Calculated elastic constant C13, elastic constant C33 and maximum zone-centre phonon frequency without LO shift of crystals of space group R-3m

The elastic constant C13, elastic constant C33 and maximum zone-centre phonon frequency without LO shift of 10 crystals of space group R-3m are collected here. Each value is the result of a calculation with PET-OMat-S in UPET 0.3.1.

\begin{tabular}{lrrr}
\hline
crystal & C13 (GPa) & C33 (GPa) & max. phonon at Γ, no LO shift (cm⁻¹) \\
\hline
HfCdBi2 & 12.18 & 36 & 137.8 \\
Ge2Pb3Te5 & 34.59 & 64 & 155.3 \\
Ge2Pb3Se5 & 37.66 & 76 & 166.5 \\
MnFeCo3Pt3 & 65.94 & 327 & 271.0 \\
NbNiSi4 & 82.56 & 280 & 380.2 \\
Sc7AlN8 & 86.27 & 427 & 659.0 \\
Sc7GaN8 & 88.80 & 407 & 644.0 \\
Sc7InN8 & 90.12 & 391 & 632.2 \\
Ti3Co4Cu & 112.52 & 278 & 288.1 \\
TaAlW2Mo4 & 160.99 & 366 & 307.7 \\
\hline
\end{tabular}

The elastic constant C33 ranges from 36 GPa for HfCdBi2 to 427 GPa for Sc7AlN8. As a rule here, the maximum zone-centre phonon frequency without LO shift is higher in crystals whose elastic constant C33 is higher. Compare MnFeCo3Pt3 with NbNiSi4. With 327 GPa against 280 GPa, MnFeCo3Pt3 has the higher elastic constant C33. Its maximum zone-centre phonon frequency without LO shift, however, is lower, at 271.0 cm⁻¹ against 380.2 cm⁻¹. Taken as a group, the 3 crystals that contain nitrogen have a mean elastic constant C33 of 408 GPa. The remaining crystals have a mean of 204 GPa.